## Density, formation energy, volume per atom and density of states near the Fermi level of crystals that contain phosphorus

We report here the density, formation energy, volume per atom and density of states near the Fermi level of 10 crystals that contain phosphorus, as calculated at the PBE level in Quantum ESPRESSO.

```
crystal     structure  density (g/cm³)  formation energy (eV/atom)  volume per atom (Å³)  DOS within 0.2 eV of the Fermi level (states/eV per atom)
AlB2P2N          P3m1              2.9                       0.040                11.863                                                       0.26
Cu2GeP2Cl2       Fmm2              3.7                      -0.126                21.189                                                       0.37
SnP             P-3m1              4.7                      -0.012                26.183                                                       0.17
Ga2PN             R3m              4.7                      -0.184                16.189                                                       0.08
TiNbP2           Imm2              5.3                      -1.024                15.785                                                       0.96
InP         NiAs type              5.6                       0.060                21.560                                                       0.37
AlSb2AsP2        P3m1              3.7                      -0.039                30.396                                                       0.09
LaPbP           P-6m2              7.6                      -0.515                27.540                                                       0.54
GaP         NiAs type              4.8                       0.016                17.344                                                       0.38
YNi2P2C        I4/mmm              5.7                      -0.596                13.515                                                       0.51
```

Broadly speaking, the density of states near the Fermi level follows the density: where one is higher, the other is usually higher. The comparison of Ga2PN with AlB2P2N runs counter to this trend. Although Ga2PN has the higher density of the two (4.7 g/cm³ against 2.9 g/cm³), its density of states near the Fermi level is lower (0.08 states/eV per atom against 0.26 states/eV per atom). The highest density of states near the Fermi level in the table is that of TiNbP2 (0.96 states/eV per atom), and the lowest is that of Ga2PN (0.08 states/eV per atom).